**Calculated exciton binding energy and reflectance at 589 nm of crystals that contain fluorine**

The table lists the exciton binding energy and reflectance at 589 nm of 6 crystals that contain fluorine, calculated with G0W0+BSE in VASP. All structures used here had previously been relaxed with HSE06. Unlike the other columns, the mean atomic mass is fixed by the formula and was not calculated.

| crystal | binding energy of the lowest direct exciton (eV) | mean atomic mass (u) | reflectance at 589 nm (%) |
|---|---|---|---|
| CsCdF3 (cubic perovskite) | 1.115 | 60.46 | 5.3 |
| TaTlF8 (Amm2) | 1.163 | 53.73 | 7.0 |
| NbTlF8 (Amm2) | 1.178 | 44.93 | 7.2 |
| RbCdF3 (cubic perovskite) | 1.350 | 50.97 | 4.3 |
| KCdF3 (cubic perovskite) | 1.509 | 41.70 | 3.8 |
| NaCdF3 (cubic perovskite) | 1.623 | 38.48 | 3.4 |

The highest reflectance at 589 nm here belongs to NbTlF8 (7.2 %), and the lowest to NaCdF3 (3.4 %). As a rule, though not always, a higher reflectance at 589 nm comes with a smaller exciton binding energy. The tendency does not hold for NbTlF8 and CsCdF3. Although NbTlF8 has a higher reflectance at 589 nm (7.2 %, against 5.3 % for CsCdF3), its exciton binding energy of 1.178 eV is larger than the 1.115 eV of CsCdF3. Along the series NaCdF3 3.4 %, KCdF3 3.8 %, RbCdF3 4.3 %, CsCdF3 5.3 %, in which one element is replaced by the next down its group, the reflectance at 589 nm rises at each step.